The formation energy and c-axis phonon-limited resistivity at 300 K shown here were calculated for 8 crystals of space group P6_3/mmc with the unnamed code at the PBEsol level.

```
crystal    formation energy (eV/atom)  c-axis phonon-limited resistivity at 300 K (μΩ cm)
ZrP                             −1.49                                               32.98
Zr2InN                          −1.22                                               28.77
CaIn2                           −0.50                                               48.43
ScTi2N                          −0.97                                               69.19
TiAlMo2C2                       −0.54                                               83.68
Nb2GaC                          −0.62                                               42.05
Ti3GaN2                         −1.53                                               67.62
Ni3Sb                           −0.17                                               10.27
```

The highest formation energy belongs to Ni3Sb with −0.17 eV/atom, the lowest formation energy to Ti3GaN2 with −1.53 eV/atom. Across these crystals, the c-axis phonon-limited resistivity at 300 K varies without a clear dependence on the formation energy. Averaged over the 3 crystals that contain nitrogen, the formation energy is −1.24 eV/atom. For the remaining crystals it is −0.66 eV/atom.